# Distance to the site's neighbours and change in volume per atom of point defects in crystals that contain cobalt, a worked exercise

Here 15 point defects in crystals that contain cobalt are set out with their distance to the site's neighbours and change in volume per atom. None of these figures is measured: each was computed with MACE-MPA-0 in MACE.

| crystal | crystal structure | defect | mean distance to neighbours (Å) | change in volume (%) |
|---|---|---|---|---|
| Co2Ni2Ru | R-3m | 12.5% Mn | 2.5847 | 0.943 |
| YScCo4B4 | P4/mmm | Hf-doped, cell of 40 atoms | 2.7873 | -2.652 |
| VCo2Sn | Heusler | Sb-doped, cell of 32 atoms | 2.5598 | 0.248 |
| Co | hcp | 2.78% Ge | 2.5305 | 0.594 |
| VCo4Ni3Si4 | Pm | 25% Cu | 2.5921 | 1.920 |
| Al2GaCo3 | P4/mmm | Hg-doped, cell of 24 atoms | 2.6060 | 3.197 |
| FeCoPt2 | Cmmm | 25% Ni | 2.6904 | -0.075 |
| Co3PtSi4 | R3 | Zn-doped, cell of 32 atoms | 2.6491 | 1.675 |
| CoSi | P2_13 | Sn-doped, cell of 32 atoms | 2.6414 | 2.915 |
| Al3CoNiCu | Amm2 | Fe-doped, cell of 24 atoms | 2.4705 | -0.362 |
| MnCoSb | half-Heusler | Cu-doped, cell of 24 atoms | 2.6193 | 1.253 |
| Co5PdPt4 | P4/mmm | 25% Au | 2.7393 | 1.548 |
| Fe3Co5Pt8 | Amm2 | 20% Mn | 2.7182 | 1.125 |
| HfCo2Si2 | I4/mmm | 10% Fe | 2.2324 | 0.092 |
| AlCo3Pt2 | P2/m | 12.5% Zn | 2.6096 | -0.967 |

Looking down the distance to the site's neighbours column, the values run from 2.2324 Å for HfCo2Si2 with 10% Fe up to 2.7873 Å for Hf-doped YScCo4B4. No clear tendency links the changes in volume per atom to the distances to the site's neighbours of these crystals. If we group together the 5 crystals that contain platinum, their distances to the site's neighbours average 2.6813 Å. The other crystals average 2.5624 Å.